Calculations with PET-OMat-S in UPET supplied the shear modulus, elastic constant C12 and elastic constant C11 for the 11 crystals that contain tin listed here. The mean atomic mass in the table is not a result of the calculations. It follows directly from the chemical formula.

| crystal | shear modulus (GPa) | C12 (GPa) | C11 (GPa) | mean atomic mass (u) |
|---|---|---|---|---|
| Al2AgSn2Sb (P-6m2) | 6.74 | 64 | 72.2 | 86.84 |
| SnPb (zinc blende) | 10.09 | 26 | 37.6 | 162.95 |
| CdSnTe3 (R3m) | 10.91 | 34 | 58.9 | 122.78 |
| NiAgPdSn (P3m1) | 14.74 | 67 | 88.3 | 97.92 |
| ZnSnSe2 (R-3m) | 16.07 | 48 | 75.3 | 85.51 |
| Ge2SnTe2Se (P3m1) | 17.23 | 20 | 66.6 | 99.69 |
| PtSnO2 (R-3m) | 20.43 | 83 | 113.3 | 86.45 |
| CoCuSn2 (P-6m2) | 32.12 | 75 | 114.8 | 89.97 |
| LiMgPdSn (F-43m) | 32.55 | 65 | 89.3 | 64.09 |
| Nb4Sn3 (I4/mmm) | 62.59 | 112 | 202.7 | 103.96 |
| HfSi5SnC5 (P3m1) | 121.84 | 88 | 318.6 | 41.47 |

Among these crystals, HfSi5SnC5 has the highest shear modulus, at 121.84 GPa, and Al2AgSn2Sb the lowest, at 6.74 GPa. Broadly speaking, shear modulus and elastic constant C11 increase together in this table. One departure from the rule concerns CdSnTe3 and Al2AgSn2Sb. Although CdSnTe3 has the higher shear modulus (10.91 GPa, compared with 6.74 GPa), its elastic constant C11 of 58.9 GPa is lower than the 72.2 GPa of Al2AgSn2Sb.